A table of density of states near the Fermi level and work function for films with (001) faces

The density of states near the Fermi level and work function of 14 films with (001) faces were calculated with PBE in SIESTA 5.4.2, and the results are collected in the following table. Before these calculations, the structures were relaxed with PBEsol, a different method.

| crystal | crystal structure | film | DOS within 0.2 eV of the Fermi level (states/eV per atom) | work function (eV) |
|---|---|---|---|---|
| HfN(001) | rock salt | 6.7 Å | 0.27 | 1.8 |
| LaTiO3(001) | Pnma | 11.0 Å | 0.39 | 2.3 |
| Zr2Ti3Si10(001) | – | 11 Å, Zr at the surface | 0.47 | 3.0 |
| TiNbN2(001) | I4_1/amd | 8.6 Å | 0.49 | 2.7 |
| Mg3Ru2(001) | P4_132 | 6.9 Å | 0.50 | 3.4 |
| ScSi(001) | Cmcm | 9.1 Å | 0.52 | 3.5 |
| TiMo2Si6(001) | C222 | 6.5 Å | 0.55 | 4.1 |
| Ni2SiGe(001) | P2_1/m | 5.7 Å | 0.56 | 4.2 |
| GaRu2Bi(001) | P2_1 | 5.1 Å | 0.65 | 3.8 |
| Nb2W5(001) | C2/m | 10.5 Å | 0.83 | 3.3 |
| Al4Co3(001) | C2/m | 13.5 Å | 0.99 | 4.0 |
| Co(001) | Fd-3m | 7.5 Å | 1.17 | 4.1 |
| HfTiSi(001) | Cmcm | 6.4 Å | 1.30 | 3.4 |
| VNi2(001) | Immm | 3.8 Å | 2.02 | 4.6 |

Of all the crystals in the table, VNi2(001) has the highest density of states near the Fermi level, 2.02 states/eV per atom, and HfN(001) the lowest, 0.27 states/eV per atom. Broadly speaking, the crystals with a larger work function are also those with a higher density of states near the Fermi level, though the link is a tendency rather than a rule. One exception is TiMo2Si6(001) compared with HfTiSi(001). Its work function of 4.1 eV exceeds the 3.4 eV of HfTiSi(001), while its density of states near the Fermi level of 0.55 states/eV per atom is lower than the 1.30 states/eV per atom of HfTiSi(001).